Comparison of crystals of space group Pa-3 that contain antimony by lattice parameter a and formation energy

The 6 crystals of space group Pa-3 that contain antimony in the table were treated with PET-OMAD-S in UPET, and their lattice parameter a and formation energy are given as calculated. The column of mean atomic mass is fixed by the composition and does not depend on the calculations.

| crystal | a (Å) | mean atomic mass (u) | formation energy (eV/atom) |
|---|---|---|---|
| AuSb2 | 6.67 | 146.83 | -0.0866 |
| WSb2 | 6.64 | 142.45 | 0.7983 |
| PdSb2 | 6.47 | 116.65 | -0.3702 |
| SiSb2 | 6.63 | 90.54 | 0.2026 |
| PtSb2 | 6.46 | 146.20 | -0.4863 |
| LiSb2 | 6.50 | 83.49 | 0.0470 |

The formation energy ranges from -0.4863 eV/atom for PtSb2 to 0.7983 eV/atom for WSb2. Ordered by lattice parameter a, the crystals fall roughly into the same order of formation energy. One departure from this trend concerns AuSb2 and SiSb2. Although the lattice parameter a of AuSb2 is larger (6.67 Å versus 6.63 Å), its formation energy is lower (-0.0866 eV/atom versus 0.2026 eV/atom).